# Crystals that contain oxygen compared by mean nearest-neighbour distance and density

For 9 crystals that contain oxygen, the mean nearest-neighbour distance and density were computed at the PET-OMat-S level with UPET. The table gives the results.

```
crystal     structure  mean nearest-neighbour distance (Å)  density (g/cm³)
YVO4           I4_1/a                               1.8577            4.632
Ge2PNO             Cc                               1.9178            4.012
ZrNbO4         P4/mmm                               2.1953            6.271
BaSrTi2O6       Fm-3m                               2.1602            5.447
Cu2PbO2          C2/c                               1.9510            7.840
Zr3TiTe2O6         Pm                               2.1489            5.431
TaHO3             R3c                               1.5832            8.376
FePO4            Pnma                               1.6095            3.647
ScTaO4          I-4m2                               2.0069            5.944
```

We find no clear link between the density and the mean nearest-neighbour distance for this set of crystals. Of all entries, ZrNbO4 has the largest mean nearest-neighbour distance, 2.1953 Å, and TaHO3 the smallest, 1.5832 Å.